Calculations with PBEsol+U in VASP gave minimum direct gap and volume per atom for 15 crystals that contain oxygen, as tabulated below.

\begin{tabular}{lrrr}
\hline
crystal & structure & minimum direct gap (eV) & volume per atom (Å³) \\
\hline
Mg5ZnO6 & C2/m & 4.168 & 9.3 \\
HfZn2SiO6 & R3 & 4.462 & 9.6 \\
LuAl2BiO6 & P4/mmm & 3.036 & 10.1 \\
TiGeO4 & Cmmm & 1.485 & 10.2 \\
HfO2 & fluorite & 3.747 & 10.5 \\
GeSnO4 & Cmmm & 0.834 & 10.9 \\
ScAlBi2O6 & P4/mmm & 1.196 & 11.7 \\
Mg2GeO4 & I-42d & 3.281 & 12.1 \\
SnO2 & P4\_2/mnm & 0.886 & 12.2 \\
HfSn3O8 & Cmmm & 1.820 & 12.3 \\
Sr2ZrTiO6 & P4/mmm & 2.694 & 13.1 \\
SrHfO3 & I4/mcm & 4.145 & 13.4 \\
Ba2TiSnO6 & P4/mmm & 2.270 & 13.6 \\
YCuO2 & P6\_3/mmc & 3.397 & 15.0 \\
SiGeO4 & F-43m & 3.977 & 19.3 \\
\hline
\end{tabular}

Of all entries, HfZn2SiO6 shows the largest minimum direct gap and GeSnO4 the smallest: 4.462 eV against 0.834 eV. No clear link between minimum direct gap and volume per atom appears in these data. Mg5ZnO6 (minimum direct gap 4.168 eV, volume per atom 9.3 Å³) and SrHfO3 (minimum direct gap 4.145 eV, volume per atom 13.4 Å³) match closely in minimum direct gap but not in volume per atom.